The table lists the band gaps of 8 crystals that contain cadmium, calculated with B3LYP in VASP 6.6.1. The geometries were taken from a prior relaxation with PBEsol. The mean atomic mass is not a calculated result. It follows from the chemical formula.

```
crystal,structure,mean atomic mass (u),band gap (eV)
MgCr4CdSe8,F-43m,69.7,1.91
CaCd2P2,P-3m1,65.4,2.19
MgZn4Cd3O8,Pm,46.9,2.21
V2CdO6,C2/m,34.5,3.79
Rb2CdICl3,Immm,73.8,3.91
RbCdH2I3O,Cc,74.6,4.05
CdTiO3,R3c,41.7,4.51
Rb2CdCl4,I4/mmm,60.7,4.90
```

- Of the crystals listed, Rb2CdCl4 has the largest band gap (4.90 eV) and MgCr4CdSe8 the smallest (1.91 eV).
- No trend linking band gap to mean atomic mass is evident in the data.
- Mean band gap: 4.29 eV for the 3 crystals that contain rubidium, 2.92 eV for the rest.
- Similar band gap does not imply similar mean atomic mass: CaCd2P2 and MgZn4Cd3O8 have values of band gap of 2.19 eV and 2.21 eV, yet values of mean atomic mass of 65.4 u and 46.9 u.